# Table of net spin moment per atom and formation energy for crystals that contain yttrium

For 7 crystals that contain yttrium, the table gives the net spin moment per atom and formation energy as calculated with PBE+U in VASP. The mean atomic mass is not computed but derived from the chemical formula.

| crystal | structure | net moment per atom (μB) | formation energy (eV/atom) | mean atomic mass (u) |
|---|---|---|---|---|
| Y2ZnCrO6 | P2_1/c | 0.20 | -2.97 | 39 |
| CsYV2O7 | Pmc2_1 | 0.00 | -2.75 | 40 |
| GdYMg2Ni8 | R3m | 0.55 | -0.38 | 64 |
| Y2MnZn2O7 | P-42_1m | 0.25 | -2.56 | 40 |
| YCr3HgO8 | P6_3mc | 0.54 | -2.22 | 44 |
| Y2NiRuO6 | P2_1/c | 0.00 | -2.68 | 43 |
| Y3VPbO8 | Cmcm | 0.00 | -3.22 | 50 |

Where the net spin moment per atom is larger, the formation energy is mostly higher as well. Compared with Y2NiRuO6, Y2ZnCrO6 has the larger net spin moment per atom (0.20 μB against 0.00 μB), yet its formation energy is lower, at -2.97 eV/atom against -2.68 eV/atom.